## Crystals of the CdI2 type, with calculated elastic constant C44, shear modulus and elastic constant C11

Each row of the table is one of 10 crystals of the CdI2 type, and the columns give its elastic constant C44, shear modulus and elastic constant C11. The numbers were calculated in VASP 6.6.1 with PBEsol.

| crystal | C44 (GPa) | shear modulus (GPa) | C11 (GPa) |
|---|---|---|---|
| Ga2Au | 45.6 | 26.68 | 89.51 |
| BaGe2 | 44.5 | 30.66 | 92.41 |
| CaGe2 | 38.1 | 28.78 | 107.32 |
| BaSi2 | 53.9 | 39.87 | 119.92 |
| Ag2F | 14.9 | 23.38 | 129.28 |
| Ag2O | 40.6 | 28.83 | 149.43 |
| Nb2Ge | 72.9 | 41.15 | 206.47 |
| Ta2Nb | 64.0 | 62.35 | 280.73 |
| Co2Ir | 119.7 | 145.61 | 535.95 |
| PtRu2 | 140.8 | 171.63 | 595.71 |

The elastic constant C44 ranges from 14.9 GPa for Ag2F to 140.8 GPa for PtRu2. As a rule, the shear modulus is higher where the elastic constant C44 is higher. This is a tendency, not a strict law. Ga2Au and Ag2O are an example where the tendency fails: the elastic constant C44 of Ga2Au is higher (45.6 GPa against 40.6 GPa), and still its shear modulus, 26.68 GPa, is lower than the 28.83 GPa found for Ag2O.